### Numerical experiment: volume per atom, density and Fermi velocity of crystals that contain molybdenum

The following table gives the volume per atom, density and Fermi velocity of 18 crystals that contain molybdenum. The values are results of r2SCAN calculations carried out in VASP 6.6.1. Only the mean atomic mass is not a computed value. It is given by the formula of each crystal.

```
crystal             volume per atom (Å³)  density (g/cm³)  mean atomic mass (u)  mean Fermi velocity (×10⁵ m/s)
ZrMoSi2 (Pmm2)                    16.469              6.1                 60.84                             5.5
WMoN (R3m)                        12.065             13.5                 97.93                             4.0
NiRu2Mo (P-6m2)                   13.464             11.0                 89.20                             3.1
Hf2Mo (I4/mmm)                    19.732             12.7                150.98                             3.6
NbMo3 (R-3m)                      16.163              9.8                 95.19                             7.7
TiTaMo2 (P4/mmm)                  16.251             10.7                105.18                             4.6
NbMoC2 (Pmm2)                     10.963              8.1                 53.22                             3.7
Pt2WMo (Pmm2)                     15.238             18.3                167.49                             4.1
NbMo3 (Cmmm)                      16.186              9.8                 95.19                             7.3
WMo2 (I4/mmm)                     15.779             13.2                125.25                             7.4
CuRuWMo (Pmm2)                    14.224             13.0                111.10                             4.2
VMoN2 (Pmm2)                       9.341              7.8                 43.73                             3.8
FeMo (P4/nmm)                     13.843              9.1                 75.90                             4.0
AgMo (WC type)                    16.298             10.4                101.91                             6.2
WMoSiC (Pmm2)                     12.916             10.3                 79.97                             3.9
Co3Mo (Cu3Au type)                11.306             10.0                 68.19                             3.0
NbMo (Cmmm)                       16.666              9.4                 94.43                             7.8
LiMoN2 (R-3m)                      9.625              5.6                 32.73                             3.7
```

The mean atomic mass and the density broadly go together: crystals whose mean atomic mass is higher mostly have a higher density. An exception is Hf2Mo: its mean atomic mass is higher than that of WMoN (150.98 u against 97.93 u), yet its density is lower (12.7 g/cm³ against 13.5 g/cm³). Because the atoms of Hf2Mo take up more room than those of WMoN, at 19.732 Å³ compared with 12.065 Å³, Hf2Mo is the less dense of the two in spite of its heavier atoms. Another exception is found for NbMo and Co3Mo. The mean atomic mass of NbMo (94.43 u) is higher than that of Co3Mo (68.19 u), whereas the density of NbMo, at 9.4 g/cm³, is lower than the 10.0 g/cm³ obtained for Co3Mo. The lower density of NbMo compared with Co3Mo, despite its heavier atoms, is explained by the volume per atom: 16.666 Å³ for NbMo against 11.306 Å³ for Co3Mo. No crystal in the table exceeds Pt2WMo in density (18.3 g/cm³), and none falls below LiMoN2 (5.6 g/cm³). Averaged over the 5 crystals that contain tungsten, the density is 13.7 g/cm³, against 9.3 g/cm³ for the others.